# Calculated maximum atomic spin moments for crystals of three elements

We calculate the maximum atomic spin moments of 8 crystals of three elements with PW91 in SIESTA 5.4.2 and collect the values in the table below. A relaxation with PBE provides the crystal structures used here. The formula alone fixes the mean atomic mass, so it is not a calculated result.

```
crystal,max. spin moment of an atom (μB),mean atomic mass (u)
Ba2CuSe3 (P-6),0.248,95.9
CoPdRu2 (P4/mmm),1.163,91.9
KCrSe2 (R-3m),3.108,62.3
Mn2CdS4 (spinel),3.804,50.1
AlCoCu (half-Heusler),0.881,49.8
MgCo3C (Pm-3m),0.392,42.6
LiNiO2 (R-3m),0.787,24.4
VPO4 (Cmcm),1.910,24.3
```

Mn2CdS4 has the largest maximum atomic spin moment in the table, 3.804 μB, and Ba2CuSe3 the smallest, 0.248 μB. Sorting by the maximum atomic spin moment leaves the mean atomic mass without any clear pattern.